## Calculated maximum atomic spin moment, mean nearest-neighbour distance and band gap for sheets that contain chlorine

Calculations with r2SCAN in the unnamed plane-wave code provide the maximum atomic spin moment, mean nearest-neighbour distance and band gap of the 9 sheets that contain chlorine compiled below.

| crystal | max. spin moment of an atom (μB) | mean nearest-neighbour distance (Å) | band gap (eV) |
|---|---|---|---|
| Ti2Br3Cl3 | 0.825 | 2.487 | 0.575 |
| MnZnCl4 | 4.444 | 2.482 | 2.947 |
| MgMnZn2Cl8 | 4.439 | 2.478 | 3.254 |
| TiCl3 | 0.813 | 2.424 | 0.617 |
| Ga2Ni2S4Br3Cl | 0.181 | 2.349 | 0.000 |
| GaNiS2BrCl | 0.176 | 2.333 | 0.000 |
| Ga2Ni2S4BrCl3 | 0.173 | 2.319 | 0.000 |
| GaNiS2Cl2 | 0.166 | 2.305 | 0.000 |
| Cr4BrCl3O4 | 2.448 | 2.106 | 1.584 |

The 4 crystals that contain sulfur have a mean band gap of 0.000 eV, the others one of 1.795 eV. Across the table, band gap and maximum atomic spin moment tend to increase together: crystals with a larger band gap mostly have a larger maximum atomic spin moment. Comparing MgMnZn2Cl8 with MnZnCl4 gives a counterexample. The band gap of MgMnZn2Cl8 (3.254 eV) exceeds that of MnZnCl4 (2.947 eV), while the maximum atomic spin moment of MgMnZn2Cl8 (4.439 μB) is smaller than that of MnZnCl4 (4.444 μB).